Elastic constant C11, elastic constant C13 and Poisson's ratio of crystals that contain silicon

The following table gives the elastic constant C11, elastic constant C13 and Poisson's ratio for 13 crystals that contain silicon. Every entry is the result of a WC calculation performed with SIESTA 5.4.2.

| crystal | structure | C11 (GPa) | C13 (GPa) | Poisson's ratio |
|---|---|---|---|---|
| Li2HgSiSe4 | I-42m | 56.2 | 29.58 | 0.3592 |
| Cu2HgSiTe4 | I-42m | 72.4 | 45.12 | 0.3338 |
| Cu2HgSiSe4 | I-42m | 96.6 | 66.86 | 0.3726 |
| MgSiAs2 | I-42d | 97.2 | 52.43 | 0.3119 |
| ZnSiAs2 | I-42d | 125.3 | 63.25 | 0.2749 |
| ZnCu2SiS4 | I-4 | 126.7 | 81.16 | 0.3356 |
| SrSi2 | CdI2 type | 128.2 | 31.88 | 0.2494 |
| SiGe | P-6m2 | 160.2 | 28.29 | 0.2254 |
| NbSi2 | I4/mmm | 262.7 | 103.68 | 0.1962 |
| NbWSi | P-62m | 403.8 | 175.99 | 0.2860 |
| MoSi2 | P6_222 | 425.6 | 120.68 | 0.2051 |
| WSi2 | I4/mmm | 431.8 | 95.89 | 0.1617 |
| SiC | wurtzite | 500.5 | 52.48 | 0.1707 |

I find that Poisson's ratio and elastic constant C11 tend to move in opposite directions: where the Poisson's ratio is higher, the elastic constant C11 is usually lower. A counterexample: ZnCu2SiS4 (Poisson's ratio 0.3356, elastic constant C11 126.7 GPa) and MgSiAs2 (Poisson's ratio 0.3119, elastic constant C11 97.2 GPa). The Poisson's ratio of ZnCu2SiS4 is higher, yet its elastic constant C11 is higher.